We calculated the density, bulk modulus and elastic constant C11 of 10 crystals that contain titanium with PET-OMat-S+D3(BJ) in UPET and give the results in the table.

\begin{tabular}{lrrrr}
\hline
crystal & structure & density (g/cm³) & bulk modulus (GPa) & C11 (GPa) \\
\hline
Ti3Pt3SiGe2 & I-4m2 & 9.76 & 165.4 & 261.08 \\
Ti2AlNi2P & R3m & 5.31 & 148.8 & 259.97 \\
SrTiO3 & cubic perovskite & 5.07 & 175.2 & 330.60 \\
TiPbBr6 & R3 & 4.77 & 12.7 & 23.89 \\
ZrTiSe2S2 & P3m1 & 4.68 & 40.3 & 115.91 \\
TiSn3SeS7 & P3m1 & 4.43 & 38.0 & 128.43 \\
Ti2BrN2Cl & R3m & 4.33 & 52.8 & 163.10 \\
CaTiO3 & cubic perovskite & 3.92 & 182.3 & 349.33 \\
TiC & zinc blende & 3.84 & 165.0 & 208.13 \\
TiSiC2 & R3m & 3.57 & 180.6 & 327.57 \\
\hline
\end{tabular}

On the whole, the elastic constant C11 rises with the bulk modulus: where the bulk modulus is higher, the elastic constant C11 tends to be higher too. This does not hold for ZrTiSe2S2 against TiSn3SeS7. With 40.3 GPa its bulk modulus is higher than the 38.0 GPa of TiSn3SeS7, but its elastic constant C11 is lower: 115.91 GPa compared with 128.43 GPa. No crystal here has an elastic constant C11 above that of CaTiO3, which is 349.33 GPa, and none has one below that of TiPbBr6, which is 23.89 GPa. Calculations of this kind do not show whether all of these crystals can be made. Some of them exist only on paper.